The table lists 12 crystals that contain germanium with their elastic constant C44 and longitudinal speed of sound. All values were calculated with SevenNet-0 in SevenNet.

```json
[
  {"crystal": "Zr3Co3Si2Ge", "structure": "P-62m", "C44 (GPa)": 74.8, "longitudinal speed of sound (km/s)": 5.69},
  {"crystal": "TiReGe", "structure": "P-62m", "C44 (GPa)": 41.8, "longitudinal speed of sound (km/s)": 4.66},
  {"crystal": "MgGeN2", "structure": "I-42d", "C44 (GPa)": 113.7, "longitudinal speed of sound (km/s)": 7.54},
  {"crystal": "Si4GeSn3", "structure": "R3", "C44 (GPa)": 16.0, "longitudinal speed of sound (km/s)": 3.96},
  {"crystal": "GePbB2O6", "structure": "R-3", "C44 (GPa)": 35.9, "longitudinal speed of sound (km/s)": 5.60},
  {"crystal": "Mg2SiGeO6", "structure": "R3", "C44 (GPa)": 75.5, "longitudinal speed of sound (km/s)": 8.42},
  {"crystal": "Co3W3Si2Ge", "structure": "P-62m", "C44 (GPa)": 53.8, "longitudinal speed of sound (km/s)": 4.95},
  {"crystal": "ZrGe2O6", "structure": "P-31m", "C44 (GPa)": 118.0, "longitudinal speed of sound (km/s)": 7.68},
  {"crystal": "Zn4SiGeO8", "structure": "I-4", "C44 (GPa)": 56.0, "longitudinal speed of sound (km/s)": 6.05},
  {"crystal": "Ca3GeAs", "structure": "Pm-3m", "C44 (GPa)": 8.1, "longitudinal speed of sound (km/s)": 4.42},
  {"crystal": "LiGe2BiO6", "structure": "P4/mmm", "C44 (GPa)": 95.5, "longitudinal speed of sound (km/s)": 6.45},
  {"crystal": "SiGe", "structure": "zinc blende", "C44 (GPa)": 34.0, "longitudinal speed of sound (km/s)": 5.58}
]
```

- Of all crystals in the table, ZrGe2O6 has the highest elastic constant C44 and Ca3GeAs the lowest.
- In general, a higher longitudinal speed of sound goes with a higher elastic constant C44.
- GePbB2O6 and Co3W3Si2Ge go against this. GePbB2O6 has a higher longitudinal speed of sound (5.60 km/s against 4.95 km/s), yet its elastic constant C44 is lower (35.9 GPa against 53.8 GPa).